Each row is one of 12 crystals of space group P-62m, and the columns give the density, net spin moment per atom and formation energy. The numbers are calculated, using PBE as implemented in VASP 6.6.1.

| crystal | density (g/cm³) | net moment per atom (μB) | formation energy (eV/atom) |
|---|---|---|---|
| TiAl5 | 3.1 | 0.334 | −0.07 |
| Ti3Co3Si2Ge | 6.2 | 0.021 | −0.71 |
| NbVCrN3 | 6.5 | 0.180 | −0.89 |
| NbMnSi | 7.1 | 0.227 | −0.58 |
| TiCoGe | 7.2 | 0.083 | −0.59 |
| Co2P | 7.7 | 0.358 | −0.51 |
| MnFeAs | 7.9 | 1.480 | −0.21 |
| ZrHfFe2Si2 | 8.2 | 0.235 | −0.71 |
| VPtSi | 10.5 | 0.376 | −0.62 |
| Co9Rh2Ir | 10.7 | 1.410 | 0.05 |
| Co2NiIrAs2 | 10.9 | 0.158 | −0.04 |
| Ta2MoN3 | 12.2 | 0.060 | −0.90 |

If you scan the density column, the top value belongs to Ta2MoN3 with 12.2 g/cm³ and the bottom value to TiAl5 with 3.1 g/cm³. Knowing the density of a crystal here doesn't let you guess its net spin moment per atom. There is no clear pattern between them.